Here are 12 point defects in crystals that contain palladium. The columns show outward shift of the neighbours and defect formation energy. These are calculated values. The method is PBEsol, and the program is VASP.

```
crystal,crystal structure,defect,mean outward shift of neighbours (Å),defect formation energy (eV)
PdPtTeS,Pmm2,"Pd-on-Pt antisite, cell of 32 atoms",0.005,-0.05
MgPd,CsCl type,"Pd vacancy, cell of 31 atoms",-0.041,0.10
Pd3Bi2S2,R-3m,"Pd vacancy, cell of 27 atoms",-0.230,0.21
ScPd3,Cu3Au type,"Pd-on-Sc antisite, cell of 32 atoms",-0.022,0.26
PdSe,NiAs type,"Se-on-Pd antisite, cell of 36 atoms",0.064,0.88
NbPd3,I4/mmm,"Nb-on-Pd antisite (site 2 of 2), cell of 36 atoms",0.014,0.91
ZnPd6Pb,P4/mmm,"Pd vacancy (site 2 of 2), cell of 31 atoms",-0.029,1.17
CoNiPdSi6,P3m1,"Pd-on-Co antisite, cell of 36 atoms",0.121,1.35
PdPt,P4/mmm,"Pt vacancy, −0.5% biaxial strain in the (001) plane, cell of 31 atoms",-0.044,1.46
CaPdPb,P-62m,"Ca-on-Pd antisite (next to 6 Ca and 3 Pb), cell of 27 atoms",0.180,1.79
Hf2Pd,I4/mmm,"Hf vacancy, cell of 26 atoms",0.017,3.49
SrZrPd2Sb2,R3m,"Zr-on-Sb antisite (3-fold site), cell of 24 atoms",-0.156,3.99
```

Sort the crystals by defect formation energy. The outward shift of the neighbours then shows no clear order. The top value of the outward shift of the neighbours belongs to the Ca-on-Pd antisite in CaPdPb: 0.180 Å. The bottom value belongs to the Pd vacancy in Pd3Bi2S2: -0.230 Å. The defects are neutral. Their energies refer to atoms exchanged with the pure elements.